The following table holds calculated elastic constant C13 and density for 6 crystals that contain cadmium. VASP 6.6.1 was used with rVV10 for all of them.

\begin{tabular}{lrr}
\hline
crystal & C13 (GPa) & density (g/cm³) \\
\hline
CdCl2 (R-3m) & 16 & 4.01 \\
Al2Cd2Se5 (P-3m1) & 21 & 4.86 \\
CdSnS2 (P4/mmm) & 31 & 5.26 \\
CdI2 (R-3m) & 12 & 5.51 \\
CdCoSe2 (P-4m2) & 19 & 5.60 \\
CdPbS2 (P4/mmm) & 27 & 6.52 \\
\hline
\end{tabular}

The elastic constant C13 ranges from 12 GPa for CdI2 to 31 GPa for CdSnS2. Sort the crystals by elastic constant C13. The density then follows no clear trend.